**Densities of states near the Fermi level in crystals that contain tellurium**

The table lists the densities of states near the Fermi level of 8 crystals that contain tellurium, calculated with rev-vdW-DF2 in CP2K 2026.2. All structures were taken from an earlier relaxation with PBEsol. The mean atomic mass needs no calculation, since it follows from each formula.

```json
[
  {"crystal": "La8Te", "structure": "P-62m", "mean atomic mass (u)": 137.7, "DOS within 0.2 eV of the Fermi level (states/eV per atom)": 1.38},
  {"crystal": "Li2WGeTe6", "structure": "R3", "mean atomic mass (u)": 103.6, "DOS within 0.2 eV of the Fermi level (states/eV per atom)": 0.62},
  {"crystal": "GaIn3Te4", "structure": "P-1", "mean atomic mass (u)": 115.6, "DOS within 0.2 eV of the Fermi level (states/eV per atom)": 0.43},
  {"crystal": "InAuTeSe", "structure": "P4mm", "mean atomic mass (u)": 129.6, "DOS within 0.2 eV of the Fermi level (states/eV per atom)": 0.42},
  {"crystal": "NbTe2", "structure": "C2/m", "mean atomic mass (u)": 116.0, "DOS within 0.2 eV of the Fermi level (states/eV per atom)": 0.40},
  {"crystal": "PtTeSe", "structure": "Cm", "mean atomic mass (u)": 133.9, "DOS within 0.2 eV of the Fermi level (states/eV per atom)": 0.36},
  {"crystal": "PtTeSe", "structure": "P3m1", "mean atomic mass (u)": 133.9, "DOS within 0.2 eV of the Fermi level (states/eV per atom)": 0.32},
  {"crystal": "AlAuTeSe", "structure": "P4mm", "mean atomic mass (u)": 107.6, "DOS within 0.2 eV of the Fermi level (states/eV per atom)": 0.24}
]
```

La8Te has the highest density of states near the Fermi level in the table (1.38 states/eV per atom), and AlAuTeSe has the lowest density of states near the Fermi level (0.24 states/eV per atom). The table shows no clear relation between mean atomic mass and density of states near the Fermi level. A mean density of states near the Fermi level of 0.33 states/eV per atom holds for the 4 crystals that contain selenium. The rest average 0.71 states/eV per atom.